Calculations with TASK in VASP 6.6.1 supply the band gaps of the 18 crystals that contain titanium gathered in the following table. The structures used here had been relaxed beforehand with r2SCAN. Mean atomic masses are taken from the formula rather than from the calculations.

| crystal | structure | mean atomic mass (u) | band gap (eV) |
|---|---|---|---|
| TiAlN2 | P4/mmm | 26 | 0.00 |
| TiO2 | rutile | 27 | 2.61 |
| TiO2 | Pbca | 27 | 3.16 |
| Mg2ZrTiO6 | P4/mmm | 28 | 1.97 |
| MgZrTiO5 | Cmc2_1 | 30 | 4.21 |
| TiN | rock salt | 31 | 0.00 |
| TiCoN2 | P3m1 | 34 | 0.00 |
| ZrTiGe2O8 | Immm | 34 | 2.49 |
| Ca3HfTiO7 | I4mm | 38 | 2.64 |
| Ti4O | Pm-3m | 41 | 0.00 |
| TiSnO3 | P2_1/m | 43 | 2.71 |
| TiSnS4 | I-4 | 49 | 1.62 |
| Ba3Ti2TaO9 | P-3m1 | 56 | 0.00 |
| Ba2HfTiO6 | P4/mmm | 60 | 2.69 |
| PbTiO3 | cubic perovskite | 61 | 2.41 |
| Ti3Bi4O12 | I4/mmm | 62 | 2.44 |
| TiSe2 | rutile | 69 | 0.00 |
| TiMnAlPt | F-43m | 81 | 0.56 |

No clear connection between the band gap and the mean atomic mass appears in these data.